The band gaps shown below were computed for 8 crystals of space group P31m using PBE in VASP. The mean atomic mass simply reflects the formula of each crystal and is not a calculated result.

```
crystal   band gap (eV)  mean atomic mass (u)
MgZn2S3            2.34                  41.9
AlGa5P6            1.40                  46.8
Al5GaAs6           1.35                  54.5
TiSn2Te4           0.64                 113.7
Ga3Bi2N3           0.00                  83.6
B5C2               0.00                  11.2
Zn3S4              0.00                  46.3
Be6S               0.00                  12.3
```

Knowing the band gap of a crystal in this set says little about its mean atomic mass. It is worth recalling that PBE tends to give band gaps smaller than those measured.